### Crystals of space group R3m, Young's modulus, elastic constant C33 and elastic constant C44

Below are the Young's modulus, elastic constant C33 and elastic constant C44 of 20 crystals of space group R3m. All values were calculated with MACE-MPA-0, using MACE.

```
crystal,Young's modulus (GPa),C33 (GPa),C44 (GPa)
ZnHgS2,58,112,19.1
Sc3ZnGaCdO8,150,246,47.7
Zn4Al7Ga,61,99,19.2
SiSn2Pb7,20,42,6.1
GaInSb2,54,86,18.1
GeSn2C,67,119,23.2
Si2GeSn2,53,118,18.5
CuGeAsS,69,125,22.1
HfTa2NbC4,524,601,232.8
Al2Ga5As5P2,96,142,33.0
AlInHgO4,93,270,18.9
Ti2NiPtGe2,150,241,54.0
Ga2In2Sb3As,54,85,18.1
Ta2Nb2C3,215,452,31.6
Bi5Sb3,29,32,12.3
Pt4TeS7,56,96,21.1
Ti2Co7Mo4,209,337,68.7
Li4GaAu2Pb,54,75,20.0
Zn2CdCu2O5,68,190,18.3
Si13Ge,122,172,42.1
```

In the table, HfTa2NbC4 has the highest Young's modulus, at 524 GPa, and SiSn2Pb7 has the lowest Young's modulus, at 20 GPa. The elastic constant C33 and the Young's modulus tend to rise together. An exception: Si2GeSn2, with a higher elastic constant C33 than Pt4TeS7 (118 GPa against 96 GPa), has a Young's modulus of 53 GPa, which is lower than the 56 GPa of Pt4TeS7. Another counterexample: the elastic constant C33 is higher for AlInHgO4 (270 GPa) than for Ti2NiPtGe2 (241 GPa), whereas the Young's modulus is lower for AlInHgO4 (93 GPa) than for Ti2NiPtGe2 (150 GPa). For the 3 crystals that contain carbon, the Young's modulus averages 269 GPa, compared with 82 GPa for all others. It should be kept in mind that these calculations do not decide whether all of the crystals can be made, and that some exist only on paper.